The defect formation energy and outward shift of the neighbours given below for 9 nitrogen vacancies in crystals that contain nitrogen come from calculations with SevenNet-0 in SevenNet 0.13.0.

| crystal | crystal structure | defect | defect formation energy (eV) | mean outward shift of neighbours (Å) |
|---|---|---|---|---|
| Si3Ge3N8 | Pm | N vacancy (site 4 of 8), cell of 27 atoms | 1.97 | -0.17 |
| Al2Ga3N5 | Cm | N vacancy (site 3 of 5), cell of 29 atoms | 4.55 | -0.10 |
| GaAl3N4 | Cm | N vacancy (site 2 of 4), −2.25% biaxial strain in the (001) plane, cell of 31 atoms | 5.37 | -0.06 |
| Ta2NbN3 | P-6m2 | N vacancy (next to 3 Nb and 3 Ta), cell of 23 atoms | 3.42 | 0.01 |
| NbMoN2 | Pmm2 | N vacancy (next to 2 Mo and 4 Nb), cell of 31 atoms | 1.99 | 0.01 |
| Hf5CN4 | R-3m | N vacancy (site 1 of 2), cell of 29 atoms | 3.52 | 0.02 |
| ZrTiN2 | P4/mmm | N vacancy (next to 4 Ti and 2 Zr), +1.5% biaxial strain in the (001) plane, cell of 31 atoms | 2.51 | 0.04 |
| Ti2Nb2CN3 | Cmmm | N vacancy (next to 2 Nb and 4 Ti), cell of 31 atoms | 1.96 | 0.07 |
| Y2Sc3N5 | C2/m | N vacancy (next to 3 Sc and 3 Y), cell of 29 atoms | 3.84 | 0.13 |

We see no clear connection between the outward shift of the neighbours and the defect formation energy among these crystals. The defect energies refer to neutral defects, with atoms exchanged with the pure elements.